Point defects in crystals that contain titanium: distance to the site's neighbours and change in volume per atom

Each row gives distance to the site's neighbours and change in volume per atom for one of 9 point defects in crystals that contain titanium. The values come from PBEsol calculations in the unnamed plane-wave code.

```
crystal     crystal structure                      defect  mean distance to neighbours (Å)  change in volume (%)
Gd4TiSe4O4               C2/m                    12.5% Cl                           3.1270                  −0.3
Ti10Ga6C                P-31m  Zn-doped, cell of 51 atoms                           2.8098                  −0.1
TiIr3              Cu3Au type  Ta-doped, cell of 32 atoms                           2.7267                   0.5
Ti8Si7Ge                 Pmmm  As-doped, cell of 32 atoms                           2.7674                   1.2
Ti3Al8W                  Amm2  Zr-doped, cell of 36 atoms                           2.8550                   1.3
Ti4TaAl2C3                R3m   S-doped, cell of 40 atoms                           2.2550                   1.4
Ti2CN                    R-3m   F-doped, cell of 28 atoms                           2.2776                   1.5
BaTiO3                    R3m                      25% Si                           2.0381                   3.0
Ti6CN5                   C2/m  Se-doped, cell of 24 atoms                           2.3732                   6.4
```

The distance to the site's neighbours and the change in volume per atom tend to move in opposite directions in this table. An exception: Zr-doped Ti3Al8W has a larger distance to the site's neighbours than Ta-doped TiIr3 (2.8550 Å against 2.7267 Å), yet its change in volume per atom of 1.3 % is larger than the 0.5 % of Ta-doped TiIr3. The distance to the site's neighbours ranges from 2.0381 Å for BaTiO3 with 25% Si to 3.1270 Å for Gd4TiSe4O4 with 12.5% Cl.